### Crystals of space group I4/mmm: calculated elastic constant C33, density and elastic constant C13

This table collects WC results for the elastic constant C33, density and elastic constant C13 of 8 crystals of space group I4/mmm. I performed the calculations with SIESTA. I list the mean atomic mass for reference. It follows from the chemical formula rather than from the calculations.

```
crystal,C33 (GPa),mean atomic mass (u),density (g/cm³),C13 (GPa)
BaAu2Se2,95.7,137.8,9.52,56
Sn,72.4,118.7,7.24,47
In,42.9,114.8,7.27,43
BaAg2Se2,93.9,102.2,6.96,42
BaCu2Se2,105.1,84.5,6.63,47
WSi2,546.1,80.0,9.85,96
TiPb2O4,210.8,75.2,8.94,97
Na,12.7,23.0,1.05,8
```

The elastic constant C13 ranges from 8 GPa for Na to 97 GPa for TiPb2O4. Crystals with a higher elastic constant C13 tend to have a higher elastic constant C33 as well. Compare BaAu2Se2 and BaCu2Se2. The elastic constant C13 of BaAu2Se2 is higher (56 GPa against 47 GPa), but its elastic constant C33 is lower (95.7 GPa against 105.1 GPa), contrary to the tendency.